### Calculated density, lattice parameter c, volume per atom and minimum direct gap of crystals of space group Cc that contain selenium

For 6 crystals of space group Cc that contain selenium, we calculated the density, lattice parameter c, volume per atom and minimum direct gap with LDA, using VASP 6.6.1, and gathered the results in the table.

```
crystal   density (g/cm³)   c (Å)  volume per atom (Å³)  minimum direct gap (eV)
MgCd2Se3            5.047  7.3280                26.652                      1.1
Ga2Se3              5.295  7.2715                23.605                      0.9
ZnCd2Se3            5.771  7.1627                25.281                      0.6
BeCd2Se3            5.655  6.8735                23.038                      1.3
Zn3SeS2             4.785  6.6043                19.621                      1.8
Li2SeO3             3.615  5.9726                10.784                      3.9
```

Of all the crystals here, ZnCd2Se3 has the highest density (5.771 g/cm³) and Li2SeO3 the lowest (3.615 g/cm³). Here density and minimum direct gap pull in opposite directions. Where the density is higher, the minimum direct gap is usually smaller.

The trend does not hold for BeCd2Se3 and MgCd2Se3. With 5.655 g/cm³ against 5.047 g/cm³, BeCd2Se3 is the one whose density is higher, but its minimum direct gap is larger (1.3 eV against 1.1 eV). Among the 3 crystals that contain cadmium, the mean density is 5.491 g/cm³. The remaining crystals average 4.565 g/cm³.